Overview of Fermi velocities in crystals of the Cu3Au type

This table collects calculated Fermi velocities for 7 crystals of the Cu3Au type. The calculations used LDA and were carried out in Quantum ESPRESSO 7.5. The calculations use geometries relaxed earlier with PBE. The mean atomic mass is computed from the formula and is not an output of the calculations.

| crystal | mean Fermi velocity (×10⁵ m/s) | mean atomic mass (u) |
|---|---|---|
| ZnAl3 | 14.43 | 36.6 |
| Pt3Sn | 2.98 | 176.0 |
| ZrIr3 | 4.99 | 167.0 |
| Ti3Sn | 1.86 | 65.6 |
| FePd3 | 2.80 | 93.8 |
| HfIr3 | 4.87 | 188.8 |
| Ag3Sn | 11.26 | 110.6 |

At 14.43 ×10⁵ m/s, the Fermi velocity of ZnAl3 is the highest in the set. The Fermi velocity of Ti3Sn, 1.86 ×10⁵ m/s, is the lowest. Knowing the mean atomic mass of a crystal here says little about its Fermi velocity.